Values of elastic constant C11 and elastic constant C33 calculated for crystals of space group P-6m2

For 12 crystals of space group P-6m2, the elastic constant C11 and elastic constant C33 given below were calculated with PET-OMat-S in UPET. The mean atomic mass is not a calculated result but follows directly from the chemical formula.

| crystal | mean atomic mass (u) | C11 (GPa) | C33 (GPa) |
|---|---|---|---|
| Ta2Nb3N5 | 71.07 | 611.29 | 773 |
| TiMo3N4 | 48.97 | 558.81 | 683 |
| TiTaN2 | 64.21 | 561.46 | 570 |
| Fe3Pd | 68.49 | 318.63 | 361 |
| CoCu6Pt | 79.41 | 227.10 | 254 |
| GdYN2 | 68.54 | 161.81 | 245 |
| Ag3Rh | 106.63 | 189.95 | 189 |
| SiGe | 50.36 | 146.23 | 168 |
| AgPd2Sn | 109.86 | 99.08 | 142 |
| Cu2AuSn | 110.69 | 99.11 | 135 |
| Sc7V | 45.70 | 78.94 | 96 |
| Sc2TlBi3 | 153.54 | 40.72 | 40 |

Ordered by elastic constant C33, the crystals fall roughly into the same order of elastic constant C11. One departure from this trend concerns TiMo3N4 and TiTaN2. Although the elastic constant C33 of TiMo3N4 is higher (683 GPa versus 570 GPa), its elastic constant C11 is lower (558.81 GPa versus 561.46 GPa). Crystals that contain nitrogen, 4 in number, average 568 GPa in elastic constant C33, while the remainder average 173 GPa. Among these crystals, the elastic constant C33 is highest for Ta2Nb3N5 (773 GPa) and lowest for Sc2TlBi3 (40 GPa).